For 19 crystals that contain molybdenum, the density and mean nearest-neighbour distance were calculated with PET-OMat-S using UPET. The results are given below. The mean atomic mass in the table is taken from the chemical formula, not from the calculations.

```
crystal	structure	mean atomic mass (u)	density (g/cm³)	mean nearest-neighbour distance (Å)
In7Mo	Im-3m	112	7.7	3.155
La2MoSbSe2	P-4m2	109	6.7	2.991
NbMo2	cubic Laves	95	9.1	2.789
TiTa4Mo5	P4/mmm	125	12.5	2.784
TiTa8NbMo2	P-1	148	13.9	2.769
TaMo2	Fmmm	124	12.5	2.726
Ru9Mo	P-6m2	101	12.0	2.665
Ti2VMoSi8	P4/mmm	39	4.7	2.603
TiNi9Mo2	R3m	64	9.0	2.512
Mo4As3P	C2	80	8.3	2.508
TiCo8Mo3	P3m1	67	9.3	2.446
ZrHfMo2N4	P-6m2	65	9.7	2.209
TaMoN2	Imm2	76	12.0	2.206
HfW2Mo3N6	P-3m1	77	12.2	2.177
WMoN	P2/m	98	13.4	2.159
RuMoN	I-4m2	70	9.8	2.066
MoC	P3m1	54	7.5	2.043
MnMoN	I-4m2	55	8.4	2.031
NbMoO5	Amm2	38	4.5	1.929
```

Crystals with a larger mean nearest-neighbour distance tend to have a higher mean atomic mass. The tendency does not hold for Ti2VMoSi8 and WMoN. The mean nearest-neighbour distance of Ti2VMoSi8 is larger, 2.603 Å against 2.159 Å, but its mean atomic mass, 39 u, is lower than that of WMoN, 98 u.